## Calculated maximum atomic spin moment and maximum gap near the Fermi level for point defects in crystals that contain nitrogen

The following table gives calculated values of maximum atomic spin moment and maximum gap near the Fermi level for 15 point defects in crystals that contain nitrogen. All calculations used WC and were run in SIESTA 5.4.2. Before the calculations, each structure was relaxed using r2SCAN.

| crystal | crystal structure | defect | max. spin moment of an atom (μB) | max. gap near the Fermi level (eV) |
|---|---|---|---|---|
| Hf2CN4 | P-3m1 | Bi-doped, cell of 28 atoms | 0.144 | 2.0 |
| Si3N4 | P6_3/m | Nb-doped, cell of 42 atoms | 0.662 | 2.1 |
| Ag3SeNO3 | R3c | Sn-doped, cell of 32 atoms | 0.222 | 0.4 |
| LaTiNO2 | I2_12_12_1 | 25% Cl | 0.405 | 1.1 |
| Si2GeN4 | P1 | Si vacancy (site 8 of 8), cell of 27 atoms | 0.812 | 2.4 |
| Sc4AlN5 | I4/m | Sc vacancy, cell of 29 atoms | 0.296 | 0.6 |
| Hf3Si3N8 | C2 | N vacancy (site 4 of 4), cell of 27 atoms | 0.386 | 1.2 |
| YSc2In3N6 | Cm | Sc vacancy (site 1 of 2), cell of 23 atoms | 0.390 | 0.6 |
| GaAlN2 | Cm | C-doped, cell of 24 atoms | 0.518 | 2.2 |
| Si3Ge3N8 | P-6 | Si vacancy, cell of 27 atoms | 0.862 | 2.3 |
| YGa2N3 | P3m1 | Zn-doped, cell of 24 atoms | 0.195 | 1.1 |
| Sn3N4 | Fd-3m | Sn vacancy (4-fold site), cell of 27 atoms | 0.763 | 0.3 |
| Ge2SnN4 | Cc | 12.5% Fe | 3.438 | 0.6 |
| Na3BN2 | P2_1/c | Na vacancy (4-fold site), cell of 23 atoms | 0.163 | 1.9 |
| Ga3AsN2 | Cmc2_1 | Ga vacancy (3-fold site), cell of 35 atoms | 0.346 | 0.6 |

The maximum atomic spin moment ranges from 0.144 μB for Bi-doped Hf2CN4 to 3.438 μB for Ge2SnN4 with 12.5% Fe. Knowing the maximum atomic spin moment of a crystal in this table says little about its maximum gap near the Fermi level. For the 3 entries that contain germanium, the maximum atomic spin moment averages 1.704 μB. For all other entries it averages 0.374 μB.